Below are calculated values of the formation energy and lattice parameter a for 6 crystals of space group P3m1. The method is PBE+D3(BJ), and the program is GPAW. Unlike the other columns, the mean atomic mass comes from the formula alone.

```
crystal,mean atomic mass (u),formation energy (eV/atom),a (Å)
VMoSeS3,53.67,-0.92,3.1817
TiPtMo2S8,57.61,-0.77,3.2289
TaNb3Se4S4,75.32,-1.01,3.3630
Ga4Au4Se5S3,97.36,-0.09,3.8937
W4Te3S5,106.54,-0.57,3.2694
TaNb3Te8,123.37,-0.42,3.6239
```

Most crystals with a higher mean atomic mass also have a larger lattice parameter a. The rule is not strict. The tendency fails for W4Te3S5 and TaNb3Se4S4. Of the two, W4Te3S5 has the higher mean atomic mass, with 106.54 u against 75.32 u. But the lattice parameter a of W4Te3S5 is smaller: 3.2694 Å against 3.3630 Å.